Crystals of space group R3m: computed minimum direct gaps

Here are the calculated minimum direct gaps for 10 crystals of space group R3m, obtained with PBEsol in GPAW. The structures used here were relaxed beforehand with r2SCAN. The mean atomic masses are taken from the formulas and were not calculated.

```json
[
  {"crystal": "ZnBeS2", "mean atomic mass (u)": 34.6, "minimum direct gap (eV)": 3.1},
  {"crystal": "ZrTiPb2O6", "mean atomic mass (u)": 64.9, "minimum direct gap (eV)": 2.7},
  {"crystal": "GaAlP2", "mean atomic mass (u)": 39.7, "minimum direct gap (eV)": 1.8},
  {"crystal": "MgZnSeS", "mean atomic mass (u)": 50.2, "minimum direct gap (eV)": 1.8},
  {"crystal": "VCu3SeS3", "mean atomic mass (u)": 52.1, "minimum direct gap (eV)": 1.3},
  {"crystal": "Zn3CdSe3S", "mean atomic mass (u)": 72.2, "minimum direct gap (eV)": 1.0},
  {"crystal": "AlInAs2", "mean atomic mass (u)": 72.9, "minimum direct gap (eV)": 0.5},
  {"crystal": "GeSnTeSe", "mean atomic mass (u)": 99.5, "minimum direct gap (eV)": 0.4},
  {"crystal": "Al2SbP", "mean atomic mass (u)": 51.7, "minimum direct gap (eV)": 0.4},
  {"crystal": "InAlSb2", "mean atomic mass (u)": 96.3, "minimum direct gap (eV)": 0.3}
]
```

There is a tendency for the minimum direct gap to be smaller in crystals whose mean atomic mass is higher. Compare Zn3CdSe3S with Al2SbP: mean atomic mass 72.2 u against 51.7 u, minimum direct gap 1.0 eV against 0.4 eV. The mean atomic mass of Zn3CdSe3S is higher, and still its minimum direct gap is larger. ZnBeS2 has the largest minimum direct gap in the table (3.1 eV). The smallest minimum direct gap belongs to InAlSb2 (0.3 eV).